Using PET-OMat-S as implemented in UPET 0.3.1, we computed the transverse speed of sound and Young's modulus of 8 crystals that contain cobalt. The table below summarizes these values.

```
crystal    structure  transverse speed of sound (km/s)  Young's modulus (GPa)
LaCo2Si         R-3m                              2.17                   84.8
MgCoO2           R3m                              3.31                  114.3
Na2CoSnO4       C2/m                              3.36                  143.4
MnCo3           R-3m                              2.72                  164.4
Fe4CoPd5      P4/mmm                              2.76                  191.3
Al4Co3Ni       Im-3m                              3.61                  205.2
FeCo4Ni3        P3m1                              3.06                  214.4
Ta3AlCo8        C2/m                              2.99                  270.8
```

Of all the entries, Al4Co3Ni reaches the highest transverse speed of sound, 3.61 km/s, whereas LaCo2Si shows the lowest, 2.17 km/s. The data give no clear sign that the transverse speed of sound depends on the Young's modulus in this set.